The density, mean nearest-neighbour distance and formation energy shown here for 20 crystals of three elements were not measured but calculated, with MACE-MPA-0 as implemented in MACE 0.3.16.

| crystal | structure | density (g/cm³) | mean nearest-neighbour distance (Å) | formation energy (eV/atom) |
|---|---|---|---|---|
| TiSiGe2 | P-4m2 | 3.8 | 2.473 | 0.3001 |
| Ag2Au7Sn3 | P3m1 | 13.7 | 2.901 | −0.0433 |
| In2AsN | P3m1 | 6.0 | 2.313 | 0.0772 |
| Mg2CdSb2 | P-3m1 | 4.8 | 2.940 | −0.2032 |
| Zn5Se2S3 | Cm | 4.5 | 2.385 | −0.7675 |
| Nb4N2O | P-6m2 | 7.6 | 2.136 | −0.8263 |
| TiCuPt | half-Heusler | 10.4 | 2.515 | −0.1549 |
| LuAl3O6 | R-3 | 5.9 | 1.917 | −3.2316 |
| Ti2NbO6 | P-3m1 | 5.3 | 2.093 | −2.7815 |
| Cs2PdC2 | P-3m1 | 4.4 | 2.251 | −0.0285 |
| TiTa2C3 | P-3m1 | 11.4 | 2.206 | −0.7664 |
| CuAg2Sn | P3m1 | 8.8 | 2.771 | 0.1455 |
| ZrWN2 | R-3m | 11.3 | 2.219 | −0.8477 |
| DyNbO4 | I4_1/amd | 5.9 | 1.944 | −3.2072 |
| MgCd5Te6 | Pm | 5.1 | 2.862 | −0.5591 |
| ScZrHg6 | P-6m2 | 12.6 | 3.044 | −0.1324 |
| VMoSe4 | Pc | 6.3 | 2.553 | −0.3556 |
| Al8Cu3Ag | C222 | 4.5 | 2.563 | −0.0883 |
| Li3GaO3 | R32 | 2.3 | 1.830 | −1.7459 |
| Co5Pt3Si8 | Cm | 8.8 | 2.306 | −0.6021 |

On the whole, the formation energy increased with the mean nearest-neighbour distance, so that crystals with a larger mean nearest-neighbour distance mostly had a higher formation energy. A comparison of Mg2CdSb2 and TiSiGe2 gave a contrary result: Mg2CdSb2 had a larger mean nearest-neighbour distance (2.940 Å, against 2.473 Å for TiSiGe2), but its formation energy was lower (−0.2032 eV/atom, against 0.3001 eV/atom). The highest formation energy in the table was found for TiSiGe2 (0.3001 eV/atom), the lowest for LuAl3O6 (−3.2316 eV/atom). Among the crystals in the table, 5 contain oxygen. Their mean formation energy was −2.3585 eV/atom, while that of the others was −0.2684 eV/atom.